Calculations with PBEsol+D3 in SIESTA provide the shear modulus, bulk modulus and minimum direct gap of the 18 crystals of two elements gathered in the table below.

```
crystal              shear modulus (GPa)  bulk modulus (GPa)  minimum direct gap (eV)
AlN (rock salt)                    244.5              265.16                     5.84
Si3N4 (I-43d)                      145.6              252.25                     4.05
AlN (NiAs type)                    194.0              247.98                     5.15
AlN (wurtzite)                     118.4              200.93                     4.32
GaN (zinc blende)                  100.2              180.21                     1.80
BP (zinc blende)                   159.4              162.65                     3.40
ZnS (zinc blende)                   39.0               99.45                     2.43
ZnS (wurtzite)                      30.9               94.23                     2.61
GaP (zinc blende)                   49.8               82.37                     1.99
MgTe (NiAs type)                    24.5               49.73                     2.02
Li2S (Pnma)                         30.8               48.36                     3.91
Li2S (antifluorite)                 35.5               46.71                     4.35
Li2S (P6_3/mmc)                     24.7               41.43                     3.42
InSe (P6_3/mmc)                     15.4               32.48                     0.30
InTe (P6_3/mmc)                     15.7               30.18                     0.27
MgCl2 (CdI2 type)                   15.3               26.24                     5.54
MgBr2 (CdI2 type)                   15.5               26.23                     4.42
NaH (rock salt)                     21.1               23.15                     4.64
```

Comparing the shear modulus with the bulk modulus, one finds that the two mostly rise together, a higher shear modulus going with a higher bulk modulus in most of the table. Compare NaH and InSe. Although the shear modulus of NaH is higher (21.1 GPa against 15.4 GPa), its bulk modulus (23.15 GPa) is lower than the 32.48 GPa of InSe.